This table gives the longitudinal speed of sound and formation energy for 11 crystals that contain titanium. The values come from calculations with SevenNet-l3i5, done in SevenNet 0.13.0.

\begin{tabular}{lrr}
\hline
crystal & longitudinal speed of sound (km/s) & formation energy (eV/atom) \\
\hline
HfTi2WSi4 (Pm) & 5.77 & -0.633 \\
TiPt3 (Cu3Au type) & 4.42 & -0.871 \\
Sr2TiNbO6 (P4/mmm) & 7.18 & -2.957 \\
Ba3Ti2SnO9 (Cmm2) & 6.17 & -2.794 \\
TiSiO4 (Pmma) & 8.82 & -2.893 \\
Zr4TiO10 (R-3m) & 7.78 & -3.165 \\
Ti5In2CoN2 (I4/mmm) & 5.63 & -0.746 \\
YTiO3 (R3c) & 6.42 & -3.173 \\
TiCoNiIr (Pmmm) & 4.90 & -0.475 \\
TiCd2SnO6 (R3) & 5.47 & -1.824 \\
Hf2TiMoSi4 (Pm) & 5.83 & -0.699 \\
\hline
\end{tabular}

The longitudinal speed of sound ranges from 4.42 km/s for TiPt3 to 8.82 km/s for TiSiO4. The table shows an inverse link. A higher formation energy mostly comes with a lower longitudinal speed of sound. HfTi2WSi4 and TiPt3 go against this tendency. The formation energy of HfTi2WSi4 is higher, -0.633 eV/atom against -0.871 eV/atom. Yet its longitudinal speed of sound is higher, 5.77 km/s against 4.42 km/s. Likewise, TiSiO4 has a higher formation energy than YTiO3 (-2.893 eV/atom and -3.173 eV/atom). Its longitudinal speed of sound does not follow. It is higher, with 8.82 km/s for TiSiO4 and 6.42 km/s for YTiO3.